**Calculated effective hole mass, band gap and mean nearest-neighbour distance of crystals that contain strontium**

Here we compare 8 crystals that contain strontium. For each, the table gives the effective hole mass, band gap and mean nearest-neighbour distance. These were calculated with r2SCAN, using VASP.

```
crystal                hole mass (mₑ)  band gap (eV)  mean nearest-neighbour distance (Å)
SrSe (CsCl type)                  0.4            1.8                                 3.30
SrCa2SbN (P4/mmm)                 0.2            0.6                                 2.68
Sr3ZrHfO7 (I4mm)                  1.4            3.9                                 2.19
Sr3Hf2O7 (I4/mmm)                 1.4            4.2                                 2.18
Ba3SrNb2O9 (P6_3/mmc)             2.5            3.9                                 2.16
SrHfAl2O6 (I-42m)                 1.0            3.7                                 1.98
SrHf2Si6PbO18 (P312)              1.9            4.6                                 1.72
SrCO3 (R-3c)                      2.7            5.3                                 1.54
```

Crystals with a larger band gap mostly have a smaller mean nearest-neighbour distance. This is a tendency, not a strict rule. Compare Sr3Hf2O7 with SrHfAl2O6. The band gap of Sr3Hf2O7 is larger, 4.2 eV against 3.7 eV. But the mean nearest-neighbour distance of Sr3Hf2O7 is larger, 2.18 Å against 1.98 Å. SrSe has the largest mean nearest-neighbour distance here, 3.30 Å. SrCO3 has the smallest, 1.54 Å. These results do not tell us which crystals can be made. Some of the crystals exist only on paper.